## Computed mean nearest-neighbour distance, formation energy and minimum direct gap for a set of crystals that contain selenium

For 9 crystals that contain selenium, the table gives the mean nearest-neighbour distance, formation energy and minimum direct gap as calculated with AM05. The calculations were run in VASP.

```
crystal	structure	mean nearest-neighbour distance (Å)	formation energy (eV/atom)	minimum direct gap (eV)
Pb7Se3S4	R3m	2.9846	-0.5201	0.267
InTlSeS	R3m	2.8194	-0.4731	0.719
K2Na3Ag3Se4	Cm	2.7413	-0.6988	1.009
Na2LiCuSe2	P-6m2	2.6433	-0.8189	0.298
Lu2MgSe4	spinel	2.6423	-1.6468	1.408
LiInSeS	I2_12_12_1	2.4850	-0.8680	1.957
LiAlSe2	I-42d	2.4411	-1.0389	3.065
Ga3CuP2Se2	P-4m2	2.3659	-0.4291	0.491
LiGaSeS	I2_12_12_1	2.3606	-0.9343	2.623
```

The largest minimum direct gap in the table belongs to LiAlSe2 (3.065 eV), and the smallest to Pb7Se3S4 (0.267 eV). The minimum direct gap mostly runs against the formation energy, so that a higher formation energy tends to come with a smaller minimum direct gap. This does not hold for InTlSeS and Na2LiCuSe2. Although InTlSeS has the higher formation energy of the two (-0.4731 eV/atom against -0.8189 eV/atom), its minimum direct gap is larger, at 0.719 eV against 0.298 eV. A further exception concerns Ga3CuP2Se2 and Pb7Se3S4. Ga3CuP2Se2 has the higher formation energy of the two (-0.4291 eV/atom against -0.5201 eV/atom), yet its minimum direct gap of 0.491 eV is larger than the 0.267 eV of Pb7Se3S4.